Results for crystals of space group Pmm2: mean nearest-neighbour distance, Debye temperature and formation energy

The values of mean nearest-neighbour distance, Debye temperature and formation energy shown here for 11 crystals of space group Pmm2 were obtained from calculations with PET-OMat-S, run in UPET. The mean atomic mass in the table comes from the formula of each crystal rather than from the calculations.

```json
[
  {"crystal": "Al5GaAsP5", "mean nearest-neighbour distance (Å)": 2.3905, "elastic Debye temperature (K)": 481.50, "mean atomic mass (u)": 36, "formation energy (eV/atom)": -0.57},
  {"crystal": "Si5Ge3", "mean nearest-neighbour distance (Å)": 2.3994, "elastic Debye temperature (K)": 468.24, "mean atomic mass (u)": 45, "formation energy (eV/atom)": 0.02},
  {"crystal": "Mn2Co2Ni3Pd", "mean nearest-neighbour distance (Å)": 2.4987, "elastic Debye temperature (K)": 413.60, "mean atomic mass (u)": 64, "formation energy (eV/atom)": -0.05},
  {"crystal": "TaGaCd2As4", "mean nearest-neighbour distance (Å)": 2.5205, "elastic Debye temperature (K)": 170.49, "mean atomic mass (u)": 97, "formation energy (eV/atom)": -0.04},
  {"crystal": "MnFeNiPd", "mean nearest-neighbour distance (Å)": 2.5706, "elastic Debye temperature (K)": 374.86, "mean atomic mass (u)": 69, "formation energy (eV/atom)": -0.05},
  {"crystal": "Fe2Ni2PdIr3", "mean nearest-neighbour distance (Å)": 2.5992, "elastic Debye temperature (K)": 382.42, "mean atomic mass (u)": 114, "formation energy (eV/atom)": -0.02},
  {"crystal": "FeCoPt2", "mean nearest-neighbour distance (Å)": 2.6107, "elastic Debye temperature (K)": 357.25, "mean atomic mass (u)": 126, "formation energy (eV/atom)": -0.17},
  {"crystal": "TiNi3Ir3W", "mean nearest-neighbour distance (Å)": 2.6243, "elastic Debye temperature (K)": 400.09, "mean atomic mass (u)": 123, "formation energy (eV/atom)": -0.39},
  {"crystal": "ScHf2V", "mean nearest-neighbour distance (Å)": 2.9848, "elastic Debye temperature (K)": 186.46, "mean atomic mass (u)": 113, "formation energy (eV/atom)": 0.22},
  {"crystal": "ScZr2V", "mean nearest-neighbour distance (Å)": 3.0118, "elastic Debye temperature (K)": 235.40, "mean atomic mass (u)": 70, "formation energy (eV/atom)": 0.22},
  {"crystal": "LaZrHf2", "mean nearest-neighbour distance (Å)": 3.1477, "elastic Debye temperature (K)": 209.03, "mean atomic mass (u)": 147, "formation energy (eV/atom)": 0.21}
]
```

In Debye temperature, the table spans from TaGaCd2As4, at 170.49 K, up to Al5GaAsP5, at 481.50 K. As a rule, though not without exceptions, the mean nearest-neighbour distance is smaller for crystals whose Debye temperature is higher. A departure from this pattern is seen for TiNi3Ir3W and TaGaCd2As4. Their Debye temperatures are 400.09 K and 170.49 K, so TiNi3Ir3W has the higher Debye temperature, but the mean nearest-neighbour distances are 2.6243 Å and 2.5205 Å, so the mean nearest-neighbour distance of TiNi3Ir3W is larger.

These results do not tell us whether all of the crystals can be made. Some of them exist only on paper.